**Debye temperature, minimum optical phonon frequency and longitudinal speed of sound of crystals that contain tungsten**

Below are Debye temperature, minimum optical phonon frequency and longitudinal speed of sound for 9 crystals that contain tungsten. The values come from CHGNet 0.3.0 calculations run in the chgnet package.

```
crystal	structure	elastic Debye temperature (K)	min. optical phonon at Γ (cm⁻¹)	longitudinal speed of sound (km/s)
WSi3Pb3O12	R3	156.5	34.5	3.1
WP	WC type	228.1	251.9	4.4
WC	WC type	310.5	373.3	4.5
MgCdW2O8	P2	308.0	71.2	4.6
ZrWO4	P2/c	268.7	73.3	5.1
WN	WC type	330.1	227.7	5.3
VWO5	Pmn2_1	345.4	23.4	5.4
RuWO5	Amm2	395.9	69.3	6.1
CrWO6	Fm-3m	493.0	-158.1	7.1
```

Of all entries, CrWO6 shows the highest longitudinal speed of sound (7.1 km/s) and WSi3Pb3O12 the lowest (3.1 km/s). Debye temperature and longitudinal speed of sound tend to rise together. A higher Debye temperature usually comes with a higher longitudinal speed of sound. The tendency does not always hold. For WC, the Debye temperature is higher than for ZrWO4 (310.5 K against 268.7 K), and still its longitudinal speed of sound is lower (4.5 km/s against 5.1 km/s). The table lists imaginary phonon frequencies as negative numbers. Any such value shows that the structure is not stable in this form.